The table below lists the change in volume per atom and distance to the site's neighbours of 13 point defects in crystals that contain tantalum, all calculated with PBE in SIESTA.

```
crystal   crystal structure                                                             defect  change in volume (%)  mean distance to neighbours (Å)
K2TaNbO6             P4/mmm                                                           16.7% Cl                  14.0                           2.3122
LiScTaS4               P2/m                                                           12.5% Cl                   9.2                           2.9550
TaNb                 P4/nmm                                                             25% Hf                   2.7                           2.9988
TaMo                   Cmmm                                                             25% Nb                   1.8                           2.8201
Ti3TaSi4               Pmmm                                                           8.33% Hf                   1.4                           2.8665
TaNb4N5                Amm2                                                           12.5% Zr                   1.2                           2.2819
Ta3Al5                 Pmmm                  16.7% Zr, +1.2% biaxial strain in the (010) plane                   1.2                           2.9017
TaSiC2               P6_3mc                                                           12.5% Sb                   1.1                           2.1644
TaN                 WC type                   25% Hf, −2.4% biaxial strain in the (0001) plane                   0.5                           2.2278
ZrTaCN                  R3m                   25% Nb, +4.5% biaxial strain in the (0001) plane                   0.1                           2.3090
TaNb2N3                 R32  C-doped, −1% biaxial strain in the (0001) plane, cell of 24 atoms                  -0.1                           2.2149
Ta2O5                  Cmmm                                                            12.5% W                  -0.5                           1.9631
TaNbO5                   Pm                                          W-doped, cell of 28 atoms                  -0.5                           1.9596
```

The distance to the site's neighbours is nearly identical for K2TaNbO6 with 16.7% Cl and TaNb4N5 with 12.5% Zr, at 2.3122 Å and 2.2819 Å, but their change in volume per atom differs markedly, being 14.0 % and 1.2 % respectively. The distance to the site's neighbours and the change in volume per atom broadly rise together. Where the distance to the site's neighbours is larger, the change in volume per atom is usually larger too. A counterexample is provided by Ta3Al5 with 16.7% Zr, whose distance to the site's neighbours of 2.9017 Å is larger than the 2.3122 Å of K2TaNbO6 with 16.7% Cl, while its change in volume per atom of 1.2 % is smaller than that of K2TaNbO6 with 16.7% Cl, which is 14.0 %. Another such case concerns ZrTaCN with 25% Nb and TaSiC2 with 12.5% Sb. Of the two, ZrTaCN with 25% Nb has the larger distance to the site's neighbours, 2.3090 Å as opposed to 2.1644 Å. Even so, its change in volume per atom is smaller, with 0.1 % for ZrTaCN with 25% Nb and 1.1 % for TaSiC2 with 12.5% Sb.